This table collects the shear modulus, longitudinal speed of sound and maximum zone-centre phonon frequency without LO shift of 21 crystals of four elements. Each value was calculated in UPET with PET-OMat-S. Calculations of this kind do not show whether all of these crystals can be made, and some of them exist only on paper.

```
crystal               shear modulus (GPa)  longitudinal speed of sound (km/s)  max. phonon at Γ, no LO shift (cm⁻¹)
HgPbTeSe (P3m1)                       3.0                                2.29                                134.51
AlPbAsSe (P4/mmm)                    28.1                                3.77                                179.64
TiAgRuW (P4mm)                       59.6                                4.49                                253.93
Y4MgScIr2 (R-3m)                     23.1                                3.81                                257.35
MnFe9PdPt (Pm)                       55.4                                4.83                                284.50
AlGa2In2Sb5 (I-4m2)                  22.4                                3.73                                304.14
GaIn2As2P5 (R3m)                     20.5                                4.40                                355.63
Al6Cu3PtRu2 (P4/mmm)                 68.6                                5.63                                402.63
CoPd2PtSi4 (Pm)                      65.4                                5.42                                414.90
HfV2WSi4 (Pm)                        91.7                                6.03                                450.05
LiMn2NiSb2 (R3m)                     30.1                                4.13                                462.01
ZrHf2Ti2N5 (R3m)                    144.5                                6.91                                542.34
ZrCrMo4N6 (P3m1)                    176.6                                7.94                                579.83
HfTi2V2N5 (R-3m)                    141.2                                7.57                                586.02
Y2ScAl2N5 (C2/m)                     88.7                                7.55                                620.15
Sc2Ga2InN5 (R3m)                     80.2                                6.91                                642.83
Zr2NbWC4 (C2/m)                     173.9                                7.47                                660.37
Zr2Ti5C3N4 (R3m)                    156.4                                8.94                                682.42
B7Sb2As2P3 (R3m)                    109.1                                7.64                                770.17
Li2TiWO6 (R3)                        34.8                                5.04                                783.20
Ta2NbPO10 (Cm)                       69.6                                5.88                                991.63
```

The maximum zone-centre phonon frequency without LO shift and the longitudinal speed of sound tend to rise together: where the maximum zone-centre phonon frequency without LO shift is higher, the longitudinal speed of sound is mostly higher too. The trend does not hold for Ta2NbPO10 and ZrCrMo4N6. Although the maximum zone-centre phonon frequency without LO shift of Ta2NbPO10 is higher, at 991.63 cm⁻¹ compared with 579.83 cm⁻¹, its longitudinal speed of sound is lower: 5.88 km/s against 7.94 km/s. Of all entries, Ta2NbPO10 shows the highest maximum zone-centre phonon frequency without LO shift and HgPbTeSe the lowest, with values of 991.63 cm⁻¹ and 134.51 cm⁻¹. Splitting the table by whether the crystals contain phosphorus gives a mean maximum zone-centre phonon frequency without LO shift of 705.81 cm⁻¹ for those 3 and 457.82 cm⁻¹ for the rest.